Calculated band gap, formation energy, volume per atom and density for crystals of space group P3m1 that contain phosphorus

The table lists band gap, formation energy, volume per atom and density for 12 crystals of space group P3m1 that contain phosphorus. All values were calculated with PBEsol in ABINIT. Band gaps from PBEsol are usually smaller than measured ones.

```
crystal,band gap (eV),formation energy (eV/atom),volume per atom (Å³),density (g/cm³)
Al2GaP2N,0.0,-0.4754,16.9,3.28
Al6As5P,1.3,-0.4563,22.5,3.49
AlB5As2P4,0.0,-0.1031,13.5,3.64
Al2GaPN2,0.0,-0.6330,13.6,3.71
Ga2BP3,0.7,-0.1953,17.2,3.92
GaInBP3,0.2,-0.0230,18.8,4.24
AlGa2PN2,0.0,-0.4316,13.9,4.48
Ga6SbAs4P,0.0,-0.2602,23.2,5.20
In3P2N,0.0,0.0099,21.9,5.30
In3SbAsP,0.0,-0.1177,29.3,5.40
In6As5P,0.0,-0.1891,27.8,5.46
In4Sb2AsP,0.0,-0.0877,30.6,5.49
```

Of all entries, In4Sb2AsP shows the largest volume per atom (30.6 Å³) and AlB5As2P4 the smallest (13.5 Å³). Crystals with a larger volume per atom mostly have a higher density as well.

Al6As5P and AlGa2PN2 go against this. Al6As5P has the larger volume per atom (22.5 Å³ against 13.9 Å³), yet its density is lower: 3.49 g/cm³ against 4.48 g/cm³. In g/cm³, density is 1.6605 times the mean atomic mass in u over the volume per atom in Å³. Split the table into the 3 crystals that contain antimony and the rest. The mean volume per atom is 27.7 Å³ in the first group and 18.5 Å³ in the second.